The table below lists the volume per atom and shear modulus of 9 crystals of space group Cm, calculated with PET-OMat-S+D3(BJ) in UPET 0.3.1.

```
crystal          volume per atom (Å³)  shear modulus (GPa)
Zn4Be2Cd3Hg3S12                 21.23                22.58
Hf3SeS5                         22.08                26.25
Sn3SeS5                         23.41                19.69
ZnCd6Te6S                       32.15                13.76
ZrHf2SeS5                       22.12                27.66
Sb4TeSe5                        27.40                16.01
InBiS3                          23.50                19.95
W5Se4S6                         18.55                37.84
AlGa4As5                        22.92                39.59
```

The largest volume per atom in the table belongs to ZnCd6Te6S (32.15 Å³), the smallest to W5Se4S6 (18.55 Å³). For most pairs of crystals, the one with the higher shear modulus has the smaller volume per atom. The trend does not hold for AlGa4As5 and Zn4Be2Cd3Hg3S12. Although the shear modulus of AlGa4As5 is higher, at 39.59 GPa compared with 22.58 GPa, its volume per atom is larger: 22.92 Å³ against 21.23 Å³.